Density of states near the Fermi level, surface energy, work function and mean nearest-neighbour distance in films with (110) faces

I ran PBEsol calculations in VASP for 7 films with (110) faces, and the table collects the resulting density of states near the Fermi level, surface energy, work function and mean nearest-neighbour distance.

```json
[
  {"crystal": "Nb(110)", "crystal structure": "bcc", "film": "13.9 Å", "DOS within 0.2 eV of the Fermi level (states/eV per atom)": 1.4, "surface energy (J/m²)": 2.3, "work function (eV)": 4.63, "mean nearest-neighbour distance (Å)": 2.776},
  {"crystal": "TiNb(110)", "crystal structure": "I4_1/amd", "film": "9.1 Å", "DOS within 0.2 eV of the Fermi level (states/eV per atom)": 1.6, "surface energy (J/m²)": 2.1, "work function (eV)": 4.58, "mean nearest-neighbour distance (Å)": 2.681},
  {"crystal": "Al2Cu(110)", "crystal structure": "Pmmm", "film": "4.3 Å", "DOS within 0.2 eV of the Fermi level (states/eV per atom)": 0.5, "surface energy (J/m²)": 1.1, "work function (eV)": 4.44, "mean nearest-neighbour distance (Å)": 2.648},
  {"crystal": "DyNiSb(110)", "crystal structure": "half-Heusler", "film": "4.4 Å", "DOS within 0.2 eV of the Fermi level (states/eV per atom)": 2.5, "surface energy (J/m²)": 1.2, "work function (eV)": 3.18, "mean nearest-neighbour distance (Å)": 2.531},
  {"crystal": "AlPt(110)", "crystal structure": "P2_13", "film": "6.9 Å", "DOS within 0.2 eV of the Fermi level (states/eV per atom)": 0.5, "surface energy (J/m²)": 2.0, "work function (eV)": 4.62, "mean nearest-neighbour distance (Å)": 2.501},
  {"crystal": "NiPtSi(110)", "crystal structure": "half-Heusler", "film": "9.7 Å", "DOS within 0.2 eV of the Fermi level (states/eV per atom)": 0.4, "surface energy (J/m²)": 1.7, "work function (eV)": 5.13, "mean nearest-neighbour distance (Å)": 2.342},
  {"crystal": "W6C5(110)", "crystal structure": "C2/m", "film": "8.7 Å", "DOS within 0.2 eV of the Fermi level (states/eV per atom)": 0.4, "surface energy (J/m²)": 2.4, "work function (eV)": 4.45, "mean nearest-neighbour distance (Å)": 2.024}
]
```

- The mean nearest-neighbour distance and the density of states near the Fermi level largely move in step: the larger the one, the higher the other, as a rule.
- The rule does not hold for Nb(110) compared with DyNiSb(110). Its mean nearest-neighbour distance is larger (2.776 Å versus 2.531 Å), but its density of states near the Fermi level is lower (1.4 states/eV per atom versus 2.5 states/eV per atom).
- I find DyNiSb(110) and AlPt(110) close in mean nearest-neighbour distance (2.531 Å and 2.501 Å) but well apart in density of states near the Fermi level (2.5 states/eV per atom and 0.5 states/eV per atom).